For 11 crystals that contain platinum, the density, maximum atomic spin moment and mean nearest-neighbour distance given below were calculated with PBE in VASP 6.6.1.

```
crystal      structure  density (g/cm³)  max. spin moment of an atom (μB)  mean nearest-neighbour distance (Å)
CrPtO2            R-3m             10.1                             2.803                               1.9941
Co2NiPt           Pmmm             12.6                             1.805                               2.4661
Al4Co2NiPt        Amm2              7.9                             0.806                               2.5070
Mn3Ni8Pt        P4/mmm              9.7                             3.381                               2.5272
NiCuPt            P3m1             13.4                             0.548                               2.5555
Ni2Pt             Immm             13.7                             0.708                               2.5775
Fe2CoNi5Pt8      I-42m             15.5                             2.994                               2.6042
Fe2Pt3          I4/mmm             16.2                             2.972                               2.6697
Fe3NiAg2Pt6       C2/m             15.0                             3.249                               2.6714
FePt              R-3m             14.8                             2.908                               2.6940
GdAgHgPt         F-43m             12.9                             6.797                               3.0192
```

Ordered by mean nearest-neighbour distance, the crystals fall roughly into the same order of density. The trend does not hold for GdAgHgPt relative to Fe2CoNi5Pt8. The mean nearest-neighbour distance is larger for GdAgHgPt (3.0192 Å) than for Fe2CoNi5Pt8 (2.6042 Å), while the density is lower for GdAgHgPt (12.9 g/cm³) than for Fe2CoNi5Pt8 (15.5 g/cm³).